Let me start with what is in the table: 7 crystals of two elements and their static permittivity and minimum direct gap, each value from a VASP calculation with PBE+D3.

```json
[
  {"crystal": "GaP (zinc blende)", "static relative permittivity": 12.66, "minimum direct gap (eV)": 1.74},
  {"crystal": "BaS (rock salt)", "static relative permittivity": 14.68, "minimum direct gap (eV)": 2.30},
  {"crystal": "AlP (zinc blende)", "static relative permittivity": 10.32, "minimum direct gap (eV)": 3.23},
  {"crystal": "NaI (rock salt)", "static relative permittivity": 7.61, "minimum direct gap (eV)": 3.74},
  {"crystal": "AlN (wurtzite)", "static relative permittivity": 8.58, "minimum direct gap (eV)": 4.18},
  {"crystal": "NaCl (rock salt)", "static relative permittivity": 6.40, "minimum direct gap (eV)": 5.10},
  {"crystal": "BeCl2 (Ibam)", "static relative permittivity": 3.52, "minimum direct gap (eV)": 6.81}
]
```

Of all the crystals here, BaS gives the highest static permittivity, 14.68, and BeCl2 the lowest static permittivity, 3.52. As a rough rule in this table, a higher static permittivity goes along with a smaller minimum direct gap, with some exceptions. Take BaS and GaP, though. The static permittivity of BaS is higher, 14.68 to 12.66, but its minimum direct gap, at 2.30 eV, is larger than the 1.74 eV of GaP.